## Calculated maximum atomic spin moment, density, volume per atom and band gap of crystals that contain oxygen

For each of 13 crystals that contain oxygen, the table gives maximum atomic spin moment, density, volume per atom and band gap. Values are results of PBEsol calculations carried out with VASP.

| crystal | structure | max. spin moment of an atom (μB) | density (g/cm³) | volume per atom (Å³) | band gap (eV) |
|---|---|---|---|---|---|
| BeCuO2 | I-42d | 0.59 | 4.99 | 8.71 | 0.00 |
| TiAlO3 | R3c | 0.88 | 4.31 | 9.47 | 0.00 |
| MoO2 | fluorite | 1.78 | 7.22 | 9.80 | 0.21 |
| YCrO3 | cubic perovskite | 2.58 | 5.84 | 10.75 | 0.00 |
| MgCo2O3 | Cmc2_1 | 2.53 | 4.81 | 10.95 | 0.00 |
| La3TiAl2O9 | P4/mmm | 0.46 | 6.57 | 11.17 | 0.00 |
| LaVO3 | R-3c | 1.71 | 6.76 | 11.69 | 0.00 |
| BaTi3O6 | P4/mmm | 1.37 | 5.33 | 11.74 | 0.00 |
| Sr2CuSbO6 | Fm-3m | 0.10 | 6.20 | 12.23 | 0.00 |
| ScRuBi2O6 | P4/mmm | 0.82 | 8.72 | 12.57 | 0.00 |
| In2CuO4 | spinel | 0.60 | 6.68 | 12.68 | 0.00 |
| La2InRuO6 | I4/m | 0.74 | 7.57 | 12.94 | 0.00 |
| Ba2HfRuO6 | Fm-3m | 1.36 | 8.10 | 13.32 | 0.00 |

There is a tendency for the volume per atom to be larger in crystals whose density is higher, with some exceptions. The tendency does not hold for MoO2 compared with BaTi3O6. With a higher density (7.22 g/cm³, against 5.33 g/cm³ for BaTi3O6), MoO2 has a smaller volume per atom, 9.80 Å³ against 11.74 Å³.

The density follows from mean atomic mass over volume per atom. For mass in u and volume in Å³, a factor of 1.6605 converts the result to g/cm³. The density ranges from 4.31 g/cm³ for TiAlO3 to 8.72 g/cm³ for ScRuBi2O6.

Band gaps calculated with PBEsol tend to be smaller than measured band gaps.